For 12 crystals of space group R32, we worked out the density of states near the Fermi level and mean nearest-neighbour distance. The method was PBEsol, and the program was VASP. The table shows the values. The mean atomic mass is fixed by the formula. The calculations do not change it.

| crystal | mean atomic mass (u) | DOS within 0.2 eV of the Fermi level (states/eV per atom) | mean nearest-neighbour distance (Å) |
|---|---|---|---|
| SrTi3O6 | 32.72 | 0.519 | 1.989 |
| CaZrFe2O6 | 33.90 | 0.503 | 1.965 |
| BaFe2SnO6 | 46.37 | 0.434 | 2.030 |
| Ag3BO3 | 54.63 | 0.240 | 1.716 |
| Fe2Co | 56.87 | 1.419 | 2.381 |
| AlAg3O3 | 56.94 | 0.491 | 1.911 |
| LiAgOs2O6 | 59.13 | 0.596 | 1.980 |
| VAlSe3 | 62.97 | 0.547 | 2.521 |
| Ta3Nb3Si2 | 109.72 | 1.139 | 2.608 |
| PtMo2 | 128.99 | 0.838 | 2.749 |
| PtRu2 | 132.41 | 1.060 | 2.676 |
| PtRh2 | 133.63 | 1.946 | 2.701 |

Crystals with a higher density of states near the Fermi level mostly have a larger mean nearest-neighbour distance as well. This is a trend, not a strict rule. Compare Fe2Co with PtMo2. The density of states near the Fermi level is higher for Fe2Co (1.419 states/eV per atom) than for PtMo2 (0.838 states/eV per atom). But the mean nearest-neighbour distance of Fe2Co (2.381 Å) is smaller than that of PtMo2 (2.749 Å). The largest mean nearest-neighbour distance belongs to PtMo2, with 2.749 Å. The smallest mean nearest-neighbour distance belongs to Ag3BO3, with 1.716 Å. These calculations do not show whether all of these crystals can be made. Some of them exist only on paper.